Selected films with (110) faces and their calculated density of states near the Fermi level, work function and surface energy

Listed below are 13 films with (110) faces together with their density of states near the Fermi level, work function and surface energy. These quantities were computed with r2SCAN, and the calculations were run in the unnamed code.

```
crystal       crystal structure    film  DOS within 0.2 eV of the Fermi level (states/eV per atom)  work function (eV)  surface energy (J/m²)
IrO2(110)                rutile   6.4 Å                                                        0.6               5.993                   1.74
CuSe(110)           zinc blende   7.6 Å                                                        0.8               5.737                   0.49
PdAsSe(110)               P2_13  12.9 Å                                                        0.4               5.170                   0.75
Au(110)                     fcc  11.4 Å                                                        0.3               4.975                   1.12
FeCo(110)             CsCl type  10.0 Å                                                        0.4               4.935                   2.69
Al2CoIr(110)            Heusler   4.1 Å                                                        0.9               4.892                   2.41
NiPtSi2(110)             Pmc2_1   8.8 Å                                                        0.4               4.874                   1.43
AlCoAg(110)                I4mm   6.1 Å                                                        0.7               4.668                   1.68
Nb8Au(110)               I4/mmm  20.5 Å                                                        1.0               4.509                   2.65
TaMoN(110)               P4/nmm   6.5 Å                                                        0.5               3.781                   2.59
TiTaC2(110)              P4/mmm   6.6 Å                                                        0.3               3.614                   1.68
LaIrP(110)               I4_1md   7.3 Å                                                        0.5               3.338                   1.15
Y2ZnPt(110)              P4/mmm   5.0 Å                                                        0.9               3.334                   1.14
```

The values of the surface energy span the interval between 0.49 J/m², found for CuSe(110), and 2.69 J/m², found for FeCo(110). The values given here reveal no systematic dependence of the surface energy on the density of states near the Fermi level. A comparison of averages gives a mean surface energy of 2.26 J/m² for the 3 crystals that contain cobalt, against 1.47 J/m² for all other entries.